**Computed defect formation energy, outward shift of the neighbours and maximum shift of a host atom for point defects in crystals that contain antimony**

We report here the defect formation energy, outward shift of the neighbours and maximum shift of a host atom of 15 point defects in crystals that contain antimony, each calculated with PBE+D3(BJ) in the unnamed code.

```
crystal,crystal structure,defect,defect formation energy (eV),mean outward shift of neighbours (Å),max. shift of a host atom (Å)
BiSb3Te3Se3,Pm,"Se-on-Te antisite (next to 2 Bi and 1 Sb), cell of 40 atoms",-0.233,-0.027,0.044
BiSb5Te9,Cm,"Bi-on-Sb antisite (site 4 of 5), cell of 30 atoms",-0.255,0.053,0.077
BiSbSe3,R3m,"Bi-on-Sb antisite, −0.5% biaxial strain in the (0001) plane, cell of 35 atoms",-0.335,0.053,0.091
SbAs7,Pm,"Sb-on-As antisite (site 5 of 7), cell of 64 atoms",0.170,0.069,0.120
BiSbTe3,Cm,"Bi vacancy (site 2 of 3), cell of 39 atoms",2.044,-0.086,0.260
Sb2Se3,Pnma,"Sb vacancy (6-fold site), cell of 39 atoms",2.733,-0.061,0.280
Sb4Te3Se3,C2/m,"Sb vacancy (next to 4 Se and 2 Te), cell of 29 atoms",1.605,-0.005,0.432
BiSb3Te6,Cm,"Te vacancy (site 5 of 6), cell of 29 atoms",1.539,-0.172,0.440
BiSbS3,P2_1/m,"S-on-Sb antisite, cell of 30 atoms",1.470,0.022,0.444
Bi2Sb4Te9,Cm,"Bi vacancy (site 2 of 2), cell of 29 atoms",1.862,-0.007,0.466
Sb4Te3S3,P1,"Te vacancy (site 3 of 3), cell of 39 atoms",1.312,-0.198,0.471
Bi2Sb4Te7Se2,Cm,"Te vacancy (site 2 of 7), cell of 29 atoms",1.623,-0.161,0.487
Bi3SbTe6,R3m,"Bi vacancy (site 1 of 3), cell of 29 atoms",2.432,-0.010,0.498
BiSb3Te4S2,R3m,"Te vacancy (site 3 of 4), cell of 29 atoms",1.644,-0.177,0.537
BiSbN2F2,C2/c,"Sb vacancy, cell of 23 atoms",7.765,0.345,0.846
```

A higher defect formation energy is, for most entries, accompanied by a larger maximum shift of a host atom. For the Bi vacancy in BiSbTe3 and the Te vacancy in Sb4Te3S3, the trend does not hold: the defect formation energy is 2.044 eV for the Bi vacancy in BiSbTe3 and 1.312 eV for the Te vacancy in Sb4Te3S3, whereas the maximum shift of a host atom is 0.260 Å and 0.471 Å, respectively, so the maximum shift of a host atom of the Bi vacancy in BiSbTe3 is smaller. In the Sb vacancy in Sb2Se3 and the Te vacancy in Bi2Sb4Te7Se2 we find one more exception: the Sb vacancy in Sb2Se3 has the higher defect formation energy (2.733 eV vs. 1.623 eV), while its maximum shift of a host atom is smaller (0.280 Å vs. 0.487 Å).

For the neutral defects studied, energies are given relative to the pure elements, with which atoms are exchanged.